## Worked example: maximum gap near the Fermi level, change in volume per atom and distance to the site's neighbours of point defects in crystals that contain antimony

Let us work through a set of 10 point defects in crystals that contain antimony. Their maximum gap near the Fermi level, change in volume per atom and distance to the site's neighbours were calculated with VASP at the LDA level and are listed below.

| crystal | crystal structure | defect | max. gap near the Fermi level (eV) | change in volume (%) | mean distance to neighbours (Å) |
|---|---|---|---|---|---|
| IrSbS | Pmn2_1 | B-doped, cell of 24 atoms | 0.22 | −1.32 | 2.384 |
| AlSb | wurtzite | S-doped, +2.25% biaxial strain in the (0001) plane, cell of 36 atoms | 0.24 | −1.58 | 2.520 |
| Al2SbAs | R3m | Zn-doped, +1.5% biaxial strain in the (0001) plane, cell of 28 atoms | 0.24 | 0.32 | 2.536 |
| AlGaSbAs | P3m1 | Ge-doped, −2% biaxial strain in the (0001) plane, cell of 36 atoms | 0.28 | −0.17 | 2.398 |
| GaAlSb2 | P-4m2 | Zn-doped, cell of 32 atoms | 0.36 | −0.39 | 2.586 |
| Al2BiSb | R3m | Sn-doped, cell of 28 atoms | 0.41 | 0.05 | 2.623 |
| Al3Ga2Sb5 | R3m | Ge-doped, cell of 30 atoms | 0.50 | −1.50 | 2.450 |
| B3SbAs2 | P3m1 | Sn-doped, cell of 24 atoms | 0.58 | 2.08 | 2.221 |
| ScNbCo2Sb2 | R3m | Lu-doped, cell of 24 atoms | 0.93 | 0.93 | 2.831 |
| SbPO5 | C2/c | Cl-doped, cell of 28 atoms | 2.31 | 6.27 | 2.018 |

Of all the crystals listed, Lu-doped ScNbCo2Sb2 has the largest distance to the site's neighbours, 2.831 Å, while Cl-doped SbPO5 has the smallest, 2.018 Å. In this set of crystals, knowing the distance to the site's neighbours tells us little about the change in volume per atom.